Calculations with PET-OMat-S in UPET 0.3.1 gave longitudinal speed of sound, Debye temperature and Young's modulus for 8 crystals that contain rubidium. The results are listed below.

| crystal | structure | longitudinal speed of sound (km/s) | elastic Debye temperature (K) | Young's modulus (GPa) |
|---|---|---|---|---|
| RbKBaSr5 | Amm2 | 2.3 | 106.8 | 9.84 |
| Rb3GaP2 | C2/c | 2.6 | 122.5 | 11.09 |
| Rb4MoSe2S2 | Cmm2 | 2.4 | 134.8 | 15.45 |
| Cs3RbGa4S8 | C2 | 2.6 | 141.3 | 15.62 |
| CsRbInAgCl6 | F-43m | 3.2 | 168.4 | 23.81 |
| Rb2Li2SeS | P2_1/m | 3.6 | 238.7 | 35.70 |
| CsRbLa2Si8 | C2 | 4.5 | 269.7 | 59.28 |
| RbLaSi4 | C222_1 | 4.7 | 286.3 | 62.68 |

RbLaSi4 has the highest Young's modulus in the table, 62.68 GPa. The lowest Young's modulus belongs to RbKBaSr5, with 9.84 GPa. In this table, the ranking by Debye temperature matches the ranking by Young's modulus exactly.